Below are 21 crystals of space group P3m1 that contain nitrogen with their elastic constant C13, elastic constant C11 and elastic constant C12, each calculated in UPET using PET-OMat-S.

```
crystal	C13 (GPa)	C11 (GPa)	C12 (GPa)
HfCdSbN	45	48	30
CdSnPN	56	74	75
Y2AsN	61	75	54
InSbAsN	36	77	69
Al3SbPN	61	88	50
AlSbAsN	39	105	73
HfPbSbN	27	114	75
AlGa2SbN2	-2	166	72
Al3In3PN5	93	188	84
Sc3Al2GaN6	114	250	110
HfTa2CrN4	150	262	168
TaRuCN	185	312	181
HfTiMoN3	234	324	173
ScGaInN3	85	327	135
Zr2NbMo3N6	197	338	268
ZrHfNbN3	203	402	157
ZrCrMo4N6	207	433	157
ZrHfTi4N6	176	434	148
TiVCN	108	509	151
TiNb2MoN4	169	519	159
TiV2MoN4	169	571	145
```

Sorting by elastic constant C13 roughly sorts by elastic constant C12 too: the higher the elastic constant C13, the higher the elastic constant C12, on the whole. Compare Al3SbPN with HfPbSbN: the elastic constant C13 of Al3SbPN is higher at 61 GPa (against 27 GPa), but its elastic constant C12 of 50 GPa is lower than the 75 GPa of HfPbSbN. Averaged over the 6 crystals that contain antimony, the elastic constant C13 is 34 GPa. The others average 147 GPa.